The minimum direct gaps of crystals of four elements

Calculations with r2SCAN0, carried out in the unnamed code, provide the minimum direct gaps of the 13 crystals of four elements listed in the table below. The crystal structures used in these calculations had previously been relaxed with r2SCAN. Whereas the other quantities were calculated, the mean atomic mass is fixed by the chemical formula.

| crystal | mean atomic mass (u) | minimum direct gap (eV) |
|---|---|---|
| Al2In2BiAs3 (Amm2) | 89.67 | 0.7 |
| Pb4Te2SeS (P4/mmm) | 149.38 | 1.0 |
| CdAg2GeTe4 (I-42m) | 113.90 | 1.3 |
| CdAg2SiTe4 (I-42m) | 108.33 | 1.9 |
| Al2In2SbAs3 (Amm2) | 78.77 | 1.4 |
| AlInCdO4 (R3m) | 45.46 | 3.7 |
| NaLaSn2O6 (Fm-3m) | 49.53 | 4.8 |
| AlInBAs3 (Cm) | 62.90 | 2.0 |
| B5SbAsP3 (R3m) | 34.37 | 3.1 |
| Ba2ZrTiO6 (P4/mmm) | 50.97 | 4.9 |
| RbZn2AsSe (I-4m2) | 74.02 | 1.3 |
| GaInCdO4 (R3m) | 51.56 | 3.3 |
| AlInBP3 (Cm) | 40.92 | 2.3 |

Among these crystals, the minimum direct gap is largest for Ba2ZrTiO6 (4.9 eV) and smallest for Al2In2BiAs3 (0.7 eV). A tendency can be observed for the minimum direct gap to be smaller in crystals whose mean atomic mass is higher, though not without exceptions.

The tendency does not hold for Ba2ZrTiO6 and B5SbAsP3. The mean atomic mass is 50.97 u for Ba2ZrTiO6 and 34.37 u for B5SbAsP3, but the minimum direct gap of Ba2ZrTiO6, 4.9 eV, is larger than the 3.1 eV of B5SbAsP3. Among the 4 crystals that contain oxygen, the minimum direct gap averages 4.2 eV, whereas the remaining crystals average 1.7 eV.